The table lists density of states near the Fermi level, net spin moment per atom and work function for 11 films with (110) faces, calculated with PBEsol in GPAW 26.7.0.

```
crystal,crystal structure,film,DOS within 0.2 eV of the Fermi level (states/eV per atom),net moment per atom (μB),work function (eV)
Fe3Si(110),Fm-3m,5.9 Å,0.9,1.50,4.9
MnAlAu2(110),Heusler,4.4 Å,0.5,1.10,4.6
TiFeCo2(110),–,"8 Å, Ti at the surface",0.8,1.09,4.4
MnCo2Si(110),Heusler,5.9 Å,0.8,1.04,4.9
Ni(110),fcc,12.2 Å,1.7,0.66,4.7
MnAlCoSn(110),–,"8 Å, Sn at the surface",0.7,0.55,4.4
CrCo2Si(110),Heusler,5.9 Å,1.2,0.55,4.8
TiCo2Sn(110),Heusler,8.5 Å,0.8,0.17,4.3
Sc2TiN3(110),–,"10 Å, Ti at the surface",0.4,0.09,3.7
Co5Mo4Si6(110),–,"9 Å, Mo at the surface",0.9,0.04,5.1
ZrGaCo2(110),Heusler,6.3 Å,0.7,0.00,4.2
```

Crystals with a higher density of states near the Fermi level mostly have a larger work function as well. TiCo2Sn(110) and MnAlAu2(110) depart from this. The density of states near the Fermi level of TiCo2Sn(110) is higher (0.8 states/eV per atom against 0.5 states/eV per atom), but its work function is smaller (4.3 eV against 4.6 eV).

The same departure occurs for Ni(110) relative to Fe3Si(110): with density of states near the Fermi level at 1.7 states/eV per atom against 0.9 states/eV per atom, the work function of Ni(110) is smaller, at 4.7 eV against 4.9 eV. Of the crystals listed, Co5Mo4Si6(110) has the largest work function and Sc2TiN3(110) the smallest. Of the crystals listed, 4 contain silicon. Their mean work function is 4.9 eV, against 4.3 eV for the others.